Maximum atomic spin moment and gap between filled and empty levels across silver-doped crystals

The table holds calculated maximum atomic spin moment and gap between filled and empty levels for 9 silver-doped crystals. All runs used HSE06@PBE in GPAW. The geometries come from an earlier relaxation with PBE.

```
crystal  crystal structure                      defect  max. spin moment of an atom (μB)  gap between filled and empty levels (eV)
Si2GeO6                 C2  Ag-doped, cell of 36 atoms                             0.186                                     0.811
MgZnO2               P-4m2  Ag-doped, cell of 32 atoms                             0.305                                     1.043
Si3SnO8               Immm  Ag-doped, cell of 48 atoms                             0.399                                     1.359
Zn2SiO4              I-42d  Ag-doped, cell of 28 atoms                             0.393                                     1.448
MgSbF5              P2_1/c  Ag-doped, cell of 28 atoms                             0.534                                     1.508
SiO2                 I-42d  Ag-doped, cell of 24 atoms                             0.827                                     1.578
Si3GeO8               C2/m  Ag-doped, cell of 36 atoms                             0.371                                     1.663
CaCdF4                Pmmn  Ag-doped, cell of 24 atoms                             0.566                                     2.351
CaF2              fluorite  Ag-doped, cell of 24 atoms                             0.570                                     2.537
```

The largest gap between filled and empty levels in the table belongs to Ag-doped CaF2, at 2.537 eV, and the smallest to Ag-doped Si2GeO6, at 0.811 eV. The gap between filled and empty levels and the maximum atomic spin moment tend to rise together in this table.

Ag-doped Si3GeO8 and Ag-doped Si3SnO8 do not fit the tendency. With 1.663 eV against 1.359 eV, Ag-doped Si3GeO8 has the larger gap between filled and empty levels, while its maximum atomic spin moment of 0.371 μB is smaller than the 0.399 μB of Ag-doped Si3SnO8. Ag-doped CaCdF4 compared with Ag-doped SiO2 is a further case. Its gap between filled and empty levels is larger (2.351 eV vs. 1.578 eV), and its maximum atomic spin moment is nevertheless smaller (0.566 μB vs. 0.827 μB).